Below are calculated minimum direct gaps for 9 crystals that contain oxygen. The method throughout is PBEsol+D3(BJ), and the code is Quantum ESPRESSO. We did not relax the structures again here. They come from an earlier relaxation with r2SCAN. Unlike the other columns, the mean atomic mass is simply worked out from the formula.

\begin{tabular}{lrr}
\hline
crystal & minimum direct gap (eV) & mean atomic mass (u) \\
\hline
SrPbO3 (I4/mcm) & 0.199 & 68.6 \\
In4CO4 (Cmc2\_1) & 1.075 & 59.5 \\
NaLaSn2O6 (Fm-3m) & 1.563 & 49.5 \\
La4SeS3O4 (Cm) & 1.705 & 66.2 \\
Mg2ZnCdO4 (R-3m) & 1.776 & 36.3 \\
Ba2GeO4 (I4/mmm) & 2.945 & 58.8 \\
Ba2SnO4 (I4/mmm) & 3.087 & 65.3 \\
Al4CO4 (Cmc2\_1) & 3.955 & 20.4 \\
SiO2 (P4\_12\_12) & 5.686 & 20.0 \\
\hline
\end{tabular}

The largest minimum direct gap belongs to SiO2, with 5.686 eV, and the smallest minimum direct gap to SrPbO3, with 0.199 eV. Where the mean atomic mass is higher, the minimum direct gap is usually smaller. An exception to watch for is Ba2SnO4. Its mean atomic mass of 65.3 u is above the 49.5 u of NaLaSn2O6, and still its minimum direct gap (3.087 eV) is larger than that of NaLaSn2O6 (1.563 eV).